## Work function, mean nearest-neighbour distance, band gap and surface energy of films with (100) faces that contain tin

I ran r2SCAN calculations in VASP for 14 films with (100) faces that contain tin. The table gives their work function, mean nearest-neighbour distance, band gap and surface energy.

| crystal | crystal structure | film | work function (eV) | mean nearest-neighbour distance (Å) | band gap (eV) | surface energy (J/m²) |
|---|---|---|---|---|---|---|
| GeSn(100) | C2/m | 10.8 Å | 4.4 | 2.6505 | 0.00 | 0.46 |
| SnPb2Se3(100) | I4/mmm | 6.4 Å | 4.2 | 2.9524 | 0.00 | 0.53 |
| Mg2Cu2SnSb(100) | Pmn2_1 | 6.5 Å | 4.2 | 2.6067 | 0.00 | 0.98 |
| Sn4PbTe4Se(100) | I4/mmm | 6.6 Å | 4.3 | 2.9546 | 0.00 | 0.45 |
| Ag3Sn(100) | Pmmn | 7.2 Å | 4.5 | 2.9402 | 0.00 | 0.71 |
| Sn4PbSe5(100) | I4/mmm | 6.3 Å | 4.3 | 2.8088 | 0.00 | 0.50 |
| NiAg2Sn(100) | P4/nmm | 6.3 Å | 4.5 | 2.6513 | 0.00 | 1.04 |
| Si4SnC(100) | Imm2 | 7.1 Å | 5.1 | 2.1450 | 0.00 | 1.10 |
| Cu3Sn(100) | Pmmn | 8.5 Å | 4.7 | 2.6010 | 0.00 | 0.98 |
| Sn3TeSe2(100) | Immm | 6.5 Å | 4.3 | 2.9143 | 0.00 | 0.44 |
| SrSnP(100) | P4/nmm | 8.6 Å | 3.3 | 2.6310 | 0.00 | 0.75 |
| SnPbTeS(100) | Pmmn | 6.5 Å | 4.1 | 2.8504 | 0.00 | 0.47 |
| CuAg2Sn(100) | Pmmn | 4.6 Å | 4.5 | 2.7805 | 0.00 | 0.75 |
| PdSn(100) | Pnma | 6.1 Å | 4.3 | 2.6529 | 0.00 | 1.19 |

- Surface energy and mean nearest-neighbour distance mostly move in opposite directions. Where the surface energy is higher, the mean nearest-neighbour distance is usually smaller.
- Ag3Sn(100) is one case that doesn't fit. Its surface energy of 0.71 J/m² is higher than the 0.46 J/m² of GeSn(100). Its mean nearest-neighbour distance of 2.9402 Å is larger than the 2.6505 Å of GeSn(100).
- Sn4PbTe4Se(100) has the largest mean nearest-neighbour distance in the table, at 2.9546 Å. Si4SnC(100) has the smallest, at 2.1450 Å.